### Calculated electron affinity, ionisation energy and minimum direct gap for films with (001) faces that contain oxygen

The following table covers 8 films with (001) faces that contain oxygen and gives their electron affinity, ionisation energy and minimum direct gap as calculated with PBE in SIESTA.

```
crystal,crystal structure,film,electron affinity (eV),ionisation energy (eV),minimum direct gap (eV)
AlPO4(001),P2_1,4.5 Å,2.597,8.24,5.6
YNbO4(001),P2/c,8.0 Å,3.560,7.01,3.5
Al2O3(001),C2/m,5.5 Å,3.671,6.63,3.0
HfO2(001),rutile,4.9 Å,1.793,4.53,2.7
SiO2(001),rutile,8.1 Å,4.529,6.74,2.2
Ta3In3Se4O8(001),–,"8 Å, Se at the surface",5.569,5.96,0.8
Ti3Se2O4(001),–,"7 Å, Se at the surface",5.415,6.01,0.6
BaMgAg2O4(001),–,"9 Å, Mg at the surface",4.445,4.88,0.4
```

A larger minimum direct gap usually goes with a higher ionisation energy in this set. HfO2(001) and Ti3Se2O4(001) go the other way. HfO2(001) has the larger minimum direct gap, 2.7 eV against 0.6 eV, and still its ionisation energy is lower, 4.53 eV against 6.01 eV.